Crystals of space group R-3c that contain oxygen and their volume per atom, formation energy and lattice parameter c

Here we compare 10 crystals of space group R-3c that contain oxygen. For each, the table gives the volume per atom, formation energy and lattice parameter c. These were calculated with r2SCAN+rVV10, using the unnamed code.

```
crystal,volume per atom (Å³),formation energy (eV/atom),c (Å)
Al2O3,8.467,-3.37,12.9755
LiOsO3,9.684,-1.49,12.9910
AlBO3,7.866,-3.02,13.7033
GaBO3,8.506,-2.40,14.1349
Sc2O3,11.597,-3.89,14.1727
In2O3,12.641,-1.89,14.4881
MgCO3,9.173,-2.27,14.8503
ScBO3,9.943,-3.33,15.2232
InBO3,10.404,-2.34,15.4188
La2O3,17.393,-3.68,15.4549
```

Crystals with a larger lattice parameter c mostly have a larger volume per atom as well. This is a tendency, not a strict rule. GaBO3 and LiOsO3 do not fit the tendency. GaBO3 has a larger lattice parameter c (14.1349 Å, against 12.9910 Å for LiOsO3). Its volume per atom is smaller all the same (8.506 Å³, against 9.684 Å³). We see the same break with MgCO3 and Sc2O3. For MgCO3, the lattice parameter c is 14.8503 Å. For Sc2O3, it is 14.1727 Å. So MgCO3 has the larger lattice parameter c of the two. Still, its volume per atom is smaller: 9.173 Å³ for MgCO3 and 11.597 Å³ for Sc2O3. La2O3 has the largest volume per atom here, 17.393 Å³. AlBO3 has the smallest, 7.866 Å³. In AlBO3 7.866 Å³, GaBO3 8.506 Å³, InBO3 10.404 Å³, one element moves down its group. At each step the volume per atom increases.